The following data cover 9 hafnium vacancies. For each, the table gives the maximum shift of a host atom, outward shift of the neighbours and defect formation energy, calculated with PET-OMAD-S in UPET.

| crystal | crystal structure | defect | max. shift of a host atom (Å) | mean outward shift of neighbours (Å) | defect formation energy (eV) |
|---|---|---|---|---|---|
| HfO2 | P2_1/c | Hf vacancy, cell of 23 atoms | 0.586 | 0.20 | 17.3 |
| ZrHfC2 | Pmmn | Hf vacancy, cell of 31 atoms | 0.114 | 0.11 | 9.4 |
| HfTaC2 | R-3m | Hf vacancy, cell of 27 atoms | 0.078 | 0.04 | 6.6 |
| HfTi3C2N2 | Pmm2 | Hf vacancy, cell of 31 atoms | 0.097 | 0.04 | 6.2 |
| Hf3CN2 | P-3m1 | Hf vacancy (next to 3 C and 3 N), +0.8% biaxial strain in the (0001) plane, cell of 23 atoms | 0.112 | 0.09 | 4.9 |
| Hf8C5 | R-3m | Hf vacancy (4-fold site), cell of 25 atoms | 0.135 | 0.10 | 4.3 |
| Hf3Si2 | P4/mbm | Hf vacancy (6-fold site), cell of 29 atoms | 0.092 | −0.04 | 3.9 |
| Zr2HfTiSi4 | Pm | Hf vacancy, cell of 31 atoms | 0.132 | −0.08 | 3.5 |
| HfTiN2 | Pmmn | Hf vacancy, cell of 31 atoms | 0.095 | 0.04 | 3.0 |

As a rule, crystals with a larger outward shift of the neighbours also have a higher defect formation energy, though the tendency is not strict. One exception is the Hf vacancy in Hf8C5. Its outward shift of the neighbours is larger than that of the Hf vacancy in HfTaC2 (0.10 Å against 0.04 Å), yet its defect formation energy is lower (4.3 eV against 6.6 eV).

Another case that does not follow the tendency involves the Hf vacancy in HfTiN2 and the Hf vacancy in Hf3Si2. With 0.04 Å, the outward shift of the neighbours of the Hf vacancy in HfTiN2 is larger than the −0.04 Å of the Hf vacancy in Hf3Si2, while the defect formation energy of the Hf vacancy in HfTiN2 is lower, 3.0 eV against 3.9 eV. The highest defect formation energy in the table belongs to the Hf vacancy in HfO2 (17.3 eV). The lowest defect formation energy belongs to the Hf vacancy in HfTiN2 (3.0 eV).